**Electron affinity and ionisation energy of films that contain oxygen**

This brief covers 7 films that contain oxygen. For each, it gives electron affinity and ionisation energy. The values come from r2SCAN+rVV10 calculations run in the unnamed plane-wave code. These calculations start from structures relaxed with PBEsol.

```
crystal          crystal structure    film  electron affinity (eV)  ionisation energy (eV)
SrYCoO4(100)                  I4mm   7.4 Å                    3.14                    3.43
CaFeSO(11-20)               P6_3mc   5.6 Å                    3.44                    4.10
Mg4ZnO5(100)                  C2/m   8.6 Å                    4.03                    4.47
AlIn2Cu3O6(100)               C2/m  15.2 Å                    4.35                    5.02
La2ScInO6(010)              P2_1/c   8.8 Å                    2.71                    5.95
SiGeN2O(100)                  P2_1  19.2 Å                    3.48                    7.06
Mg2As2O7(110)                 C2/m   5.1 Å                    3.98                    8.05
```

No crystal here exceeds AlIn2Cu3O6(100) in electron affinity, at 4.35 eV. None falls below La2ScInO6(010), at 2.71 eV. There is no clear pattern between the ionisation energy and the electron affinity in this data.